For 10 crystals of three elements, the density, mean nearest-neighbour distance and formation energy were calculated with MACE-MPA-0, using MACE. The results are given in the table below.

| crystal | structure | density (g/cm³) | mean nearest-neighbour distance (Å) | formation energy (eV/atom) |
|---|---|---|---|---|
| AgSnPb | Fmmm | 9.37 | 3.044 | 0.02 |
| CdCuS2 | P3m1 | 4.59 | 2.374 | −0.32 |
| NbV2B3 | P-3m1 | 5.87 | 2.181 | −0.46 |
| Na3SeS2 | P4/mmm | 2.91 | 2.936 | −0.61 |
| Hf3Nb2Se10 | I4/mmm | 7.33 | 2.802 | −0.74 |
| NaGaSe2 | I-42d | 3.82 | 2.560 | −0.87 |
| ThPSe | P4/nmm | 8.21 | 2.954 | −1.44 |
| Na2MnCl4 | Pbam | 2.46 | 2.625 | −1.62 |
| K3I2Br | P-3m1 | 2.88 | 3.487 | −1.71 |
| Li3ClO | Pm-3m | 2.00 | 2.120 | −1.90 |

The formation energy is highest for AgSnPb, at 0.02 eV/atom, and lowest for Li3ClO, at −1.90 eV/atom. The table shows a tendency for the density to be higher in crystals whose formation energy is higher. An exception is found in CdCuS2 and ThPSe: although the formation energy of CdCuS2 is higher (−0.32 eV/atom against −1.44 eV/atom), its density is lower than that of ThPSe (4.59 g/cm³ against 8.21 g/cm³).